**Table of ionisation energy and band gap for films with (010) faces**

We calculated the ionisation energy and band gap of 10 films with (010) faces with PBE, using GPAW, and the results are given below. All structures had first been relaxed with PBEsol.

| crystal | crystal structure | film | ionisation energy (eV) | band gap (eV) |
|---|---|---|---|---|
| SrCl2(010) | Pnnm | 16.6 Å | 7.54 | 5.11 |
| Hf2In2O7(010) | C2/m | 9.0 Å | 7.07 | 2.78 |
| V2SO4(010) | – | 12 Å, S at the surface | 6.60 | 1.02 |
| ZrHfO4(010) | Pmmn | 3.6 Å | 6.06 | 3.65 |
| Zn3CdO4(010) | Cm | 8.3 Å | 5.92 | 1.03 |
| ZnCd2SeS2(010) | Imm2 | 6.1 Å | 5.52 | 1.70 |
| AlGaB2N4(010) | Cm | 4.2 Å | 5.39 | 1.50 |
| ZrS2(010) | P2_1/c | 6.3 Å | 4.38 | 0.88 |
| ScGaN2(010) | Pmc2_1 | 11.8 Å | 3.80 | 1.64 |
| Rb4PdPtC4(010) | C2/m | 10.7 Å | 1.93 | 0.52 |

- Crystals with a larger band gap mostly had a higher ionisation energy as well.
- One exception was ZnCd2SeS2(010): its band gap was larger than that of V2SO4(010) (1.70 eV against 1.02 eV), yet its ionisation energy was lower (5.52 eV against 6.60 eV).
- At the top of the range in band gap stood SrCl2(010) with 5.11 eV, and at the bottom Rb4PdPtC4(010) with 0.52 eV.